**Crystals that contain titanium: elastic constant C11, bulk modulus and elastic constant C33**

Calculations with SevenNet-l3i5+D3(BJ) in SevenNet 0.13.0 gave the elastic constant C11, bulk modulus and elastic constant C33 of 11 crystals that contain titanium. The table shows the results.

| crystal | C11 (GPa) | bulk modulus (GPa) | C33 (GPa) |
|---|---|---|---|
| TiPbBr6 (P312) | 21.0 | 12.3 | 22 |
| TiSnSe4 (P3m1) | 92.8 | 31.5 | 26 |
| TiSnSe3S (P3m1) | 105.9 | 36.7 | 31 |
| TiSiS4 (P-4m2) | 99.0 | 27.0 | 33 |
| TiSnS4 (P-3m1) | 139.2 | 47.6 | 51 |
| HfTiS4 (P-3m1) | 138.3 | 43.8 | 52 |
| NaTi2BiO6 (P4mm) | 227.4 | 74.2 | 53 |
| TiSnO3 (P4mm) | 154.0 | 68.2 | 65 |
| TiSnPb2O6 (P4mm) | 250.3 | 115.1 | 124 |
| Mg2HfTiO6 (R3) | 296.3 | 157.2 | 228 |
| Sr2TiMnO6 (P4/mmm) | 270.1 | 134.9 | 242 |

Mg2HfTiO6 has the highest bulk modulus in the table, 157.2 GPa. TiPbBr6 has the lowest, 12.3 GPa. Crystals with a higher bulk modulus mostly have a higher elastic constant C11 as well.

An exception is TiSnSe4. Its bulk modulus of 31.5 GPa is higher than the 27.0 GPa of TiSiS4. Its elastic constant C11 of 92.8 GPa is lower than the 99.0 GPa of TiSiS4. We can split the table in two. The 5 crystals that contain oxygen average 109.9 GPa in bulk modulus. The others average 33.1 GPa.